None of the values below were measured. The minimum direct gaps of these 14 crystals of space group C2 were calculated with LDA in GPAW. The atoms sit where a prior relaxation with PBEsol placed them. No calculation was needed for the mean atomic mass, which the formula determines. Not every crystal listed here is guaranteed to be makeable. Calculations of this kind cannot settle that, and some exist only on paper.

| crystal | minimum direct gap (eV) | mean atomic mass (u) |
|---|---|---|
| CdHgSnSe2S2 | 0.7 | 93.4 |
| Ti4GeSnO12 | 3.5 | 31.9 |
| Si2SnO6 | 3.4 | 30.1 |
| HfW2O6 | 0.5 | 71.4 |
| Si2GeO6 | 4.8 | 25.0 |
| Si3PbO8 | 1.9 | 35.0 |
| Al2GaIn2P5 | 1.7 | 50.8 |
| Ti2GeO6 | 3.8 | 29.4 |
| Nb2ZnCdS7 | 0.6 | 53.5 |
| AuSbP2O7 | 2.3 | 44.8 |
| Li2Ga2TeS3 | 2.4 | 47.1 |
| Si3SnO8 | 3.4 | 27.6 |
| HfTi2O6 | 3.9 | 41.1 |
| TaNb3N4 | 0.6 | 64.5 |

By and large, the larger the minimum direct gap, the lower the mean atomic mass. The tendency has exceptions, among them HfTi2O6 and Si3SnO8. Although the minimum direct gap of HfTi2O6 is larger, at 3.9 eV against 3.4 eV, its mean atomic mass is higher: 41.1 u against 27.6 u. For minimum direct gap, the 3 crystals that contain germanium average 4.0 eV, against 1.9 eV for the others. Looking at minimum direct gap alone, Si2GeO6 leads with 4.8 eV, and HfW2O6 trails with 0.5 eV.